For 8 crystals of space group Pmm2, the Poisson's ratio, longitudinal speed of sound and transverse speed of sound were calculated with PBE using Quantum ESPRESSO. The results are collected in the following table.

| crystal | Poisson's ratio | longitudinal speed of sound (km/s) | transverse speed of sound (km/s) |
|---|---|---|---|
| MgCdSeS | 0.347 | 4.29 | 2.077 |
| ZnCdSeS | 0.327 | 4.17 | 2.115 |
| MgZn3Se4 | 0.310 | 4.31 | 2.259 |
| ZnBe2CdTeSe3 | 0.281 | 4.35 | 2.400 |
| SrTi2PbO6 | 0.226 | 4.38 | 2.603 |
| SrZrTiPbO6 | 0.306 | 5.06 | 2.672 |
| CaTi2PbO6 | 0.267 | 4.82 | 2.715 |
| WMoSiC | 0.306 | 6.23 | 3.296 |

- The longitudinal speed of sound and the transverse speed of sound show a broad tendency to go together. Crystals with a higher longitudinal speed of sound mostly also have a higher transverse speed of sound.
- The trend does not hold for all pairs. The longitudinal speed of sound of MgCdSeS is higher than that of ZnCdSeS (4.29 km/s against 4.17 km/s), but its transverse speed of sound is lower (2.077 km/s against 2.115 km/s).
- The crystals WMoSiC and MgCdSeS mark the two ends of the range in transverse speed of sound, with 3.296 km/s and 2.077 km/s, respectively.